## Crystals that contain aluminium: calculated band gaps

The band gaps of 11 crystals that contain aluminium have been calculated with LMBJ, using VASP. The results are collected in the following table. Relaxation of the crystal structures was carried out earlier with r2SCAN. It should be kept in mind that the mean atomic mass is given by the formula alone.

```
crystal,band gap (eV),mean atomic mass (u)
Al2O3 (C2/m),6.775,20.4
GaAlN2 (Pmn2_1),4.082,31.2
GaAlP2 (Pmn2_1),2.307,39.7
Zn2AlAgS4 (I-42m),3.209,49.2
GaAlAs2 (Pmn2_1),1.776,61.6
AlGaSe2 (I4/mcm),0.431,63.7
Al3Sb2As (Imm2),1.597,66.6
AlGaInAs3 (Imm2),1.360,72.7
AlGa2Sb2As (Imm2),1.251,80.8
GaAlSb2 (Pmn2_1),1.020,85.1
AlAgTe2 (I-42d),1.969,97.5
```

Crystals with a higher mean atomic mass tend to have a smaller band gap. One exception is given by AlAgTe2, whose mean atomic mass (97.5 u) is higher than that of AlGaSe2 (63.7 u) while its band gap (1.969 eV) is larger than that of AlGaSe2 (0.431 eV). Averaged over the 7 crystals that contain gallium, the band gap is 1.747 eV, while the remaining crystals average 3.388 eV.